## Table of effective electron mass and band gap for crystals of three elements

Here we list 11 crystals of three elements together with their effective electron mass and band gap. The values are results of SCAN calculations that we run in VASP. A relaxation with PBE+D3(BJ) provides the crystal structures for these calculations.

| crystal | structure | electron mass (mₑ) | band gap (eV) |
|---|---|---|---|
| AgSbBr4 | P2/m | 0.638 | 1.6 |
| Mo4Se3S5 | P3m1 | 0.758 | 0.4 |
| SiPbN2 | P3m1 | 0.552 | 0.9 |
| CdSnO2 | P4mm | 0.376 | 0.7 |
| Bi3SbS6 | R3m | 0.221 | 0.6 |
| Sc2TeSe2 | R3m | 0.440 | 0.4 |
| Al2PN | P-6m2 | 0.155 | 0.7 |
| In2SeS | P6_3mc | 0.130 | 0.9 |
| SiCO4 | Cmmm | 0.553 | 2.5 |
| ZnSnO2 | P4mm | 0.533 | 1.7 |
| Mo2Se3S | P-6m2 | 0.661 | 0.5 |

- Of all crystals in the table, Mo4Se3S5 has the largest effective electron mass (0.758 mₑ) and In2SeS the smallest (0.130 mₑ).
- We find no clear link between effective electron mass and band gap in these data.
- SiPbN2 and SiCO4 have nearly the same effective electron mass (0.552 mₑ and 0.553 mₑ), but clearly different band gaps (0.9 eV and 2.5 eV).